**Table of density of states near the Fermi level and outward shift of the neighbours for hafnium vacancies**

Listed below are 6 hafnium vacancies with their density of states near the Fermi level and outward shift of the neighbours. The values were calculated in the unnamed plane-wave code at the PBEsol level.

```
crystal,crystal structure,defect,DOS within 0.4 eV of the Fermi level (states/eV per atom),mean outward shift of neighbours (Å)
HfTa2NbC4,C2/m,"Hf vacancy, cell of 31 atoms",0.264,0.031
Hf3Ti3C2N4,Cm,"Hf vacancy (next to 3 C and 3 N), cell of 35 atoms",0.242,0.049
HfTa4C5,R-3m,"Hf vacancy, cell of 39 atoms",0.286,0.049
Hf4WC5,R-3m,"Hf vacancy (site 1 of 2), cell of 29 atoms",0.281,0.062
ZrHfTi2N4,C2/m,"Hf vacancy, cell of 31 atoms",0.322,0.063
ZrHfC2,R-3m,"Hf vacancy, cell of 27 atoms",0.296,0.117
```

Of the crystals in the table, the Hf vacancy in ZrHfTi2N4 had the highest density of states near the Fermi level, at 0.322 states/eV per atom, and the Hf vacancy in Hf3Ti3C2N4 the lowest, at 0.242 states/eV per atom. In most cases, a higher density of states near the Fermi level went with a larger outward shift of the neighbours. The Hf vacancy in HfTa2NbC4 and the Hf vacancy in Hf3Ti3C2N4 went against this. With a density of states near the Fermi level of 0.264 states/eV per atom, the Hf vacancy in HfTa2NbC4 exceeded the Hf vacancy in Hf3Ti3C2N4, at 0.242 states/eV per atom, yet the outward shift of the neighbours of the Hf vacancy in HfTa2NbC4 was 0.031 Å and thus smaller than the 0.049 Å of the Hf vacancy in Hf3Ti3C2N4.